This table contains calculated values of the minimum direct gaps for 16 crystals with the wurtzite structure. The calculations were made with HSE06@PBE in GPAW. Relaxation of the crystal structures had been carried out with PBEsol in advance. Values of the mean atomic mass derive from the formula rather than from the calculations.

| crystal | mean atomic mass (u) | minimum direct gap (eV) |
|---|---|---|
| AgI | 117.39 | 2.45 |
| AlSb | 74.37 | 1.60 |
| SiSn | 73.40 | 0.71 |
| InP | 72.90 | 1.42 |
| CdS | 72.23 | 2.13 |
| AlAs | 50.95 | 2.50 |
| GaP | 50.35 | 2.16 |
| LiBr | 43.42 | 6.07 |
| BAs | 42.87 | 2.99 |
| GaN | 41.87 | 3.21 |
| AlP | 28.98 | 3.23 |
| MgS | 28.18 | 4.49 |
| BP | 20.89 | 3.60 |
| SiC | 20.05 | 5.07 |
| LiF | 12.97 | 9.85 |
| BeO | 12.51 | 9.51 |

The minimum direct gap ranges from 0.71 eV for SiSn to 9.85 eV for LiF. Crystals with a higher mean atomic mass tend to have a smaller minimum direct gap.

This does not hold for AgI and InP. The mean atomic mass of AgI is higher, 117.39 u against 72.90 u, while its minimum direct gap is larger, 2.45 eV against 1.42 eV. In addition, LiBr deviates from the tendency when compared with AlP. Its mean atomic mass is higher (43.42 u compared with 28.98 u), whereas its minimum direct gap is larger than that of AlP (6.07 eV compared with 3.23 eV). The minimum direct gap falls steadily in the series AlP 3.23 eV, AlAs 2.50 eV, AlSb 1.60 eV, in which a single element is replaced by the next one down its group.